Point defects in crystals that contain niobium: density of states near the Fermi level, maximum shift of a host atom and defect formation energy

Below are the density of states near the Fermi level, maximum shift of a host atom and defect formation energy for 16 point defects in crystals that contain niobium. All values were calculated with r2SCAN using VASP.

```
crystal,crystal structure,defect,DOS within 0.4 eV of the Fermi level (states/eV per atom),max. shift of a host atom (Å),defect formation energy (eV)
TiTaNbC3,I4mm,"Ta vacancy, cell of 29 atoms",0.243,0.121,5.376
Nb3Bi,Pm-3n,"Bi vacancy, cell of 31 atoms",0.865,0.062,4.423
NbAl10Mo,R-3,"Mo-on-Nb antisite, cell of 48 atoms",0.201,0.026,0.029
TaNbAl12Mo2,Pmmm,"Al-on-Mo antisite, cell of 32 atoms",0.362,0.093,2.240
NbSi2C3,P3m1,"Nb interstitial, cell of 25 atoms",0.236,0.961,4.798
NbSiC2,R3m,"C vacancy (next to 1 Nb and 3 Si), cell of 27 atoms",0.372,0.366,1.729
Ba2TiNbO6,P4/mmm,"O vacancy (next to 2 Ti), cell of 29 atoms",0.323,0.131,6.537
Ti2NbCN2,Amm2,"N-on-C antisite (next to 2 Nb and 4 Ti), cell of 24 atoms",0.385,0.065,-1.430
Ta2NbC3,P-6m2,"Nb vacancy, cell of 35 atoms",0.296,0.109,4.145
HfTaNbC3,P3m1,"C vacancy (next to 3 Hf and 3 Ta), cell of 23 atoms",0.298,0.077,1.500
Ta3Nb2CN4,P3m1,"N-on-C antisite, cell of 40 atoms",0.264,0.013,-2.116
Nb3Pb,Pm-3n,"H interstitial, cell of 33 atoms",1.006,0.113,-0.241
TiNbW2Si4,Pmm2,"Ti-on-W antisite (next to 4 Nb, 6 Si and 2 W), cell of 32 atoms",0.410,0.060,-1.381
TiNbB4,P6/mmm,"C interstitial, cell of 25 atoms",0.234,0.163,6.066
Ti3NbAl2C2,P3m1,"Nb-on-Ti antisite (site 3 of 3), cell of 32 atoms",0.332,0.029,0.135
TaNbC2,P2/m,"Nb vacancy (site 2 of 2), cell of 23 atoms",0.290,0.087,4.297
```

The maximum shift of a host atom ranges from 0.013 Å for the N-on-C antisite in Ta3Nb2CN4 to 0.961 Å for the Nb interstitial in NbSi2C3. On the whole, the maximum shift of a host atom is larger where the defect formation energy is higher. Compare the Bi vacancy in Nb3Bi with the H interstitial in Nb3Pb. The defect formation energy of the Bi vacancy in Nb3Bi is higher (4.423 eV against -0.241 eV), while its maximum shift of a host atom is smaller (0.062 Å against 0.113 Å). For the defect energies, atoms are taken from or given to the pure elements, and the defects carry no charge.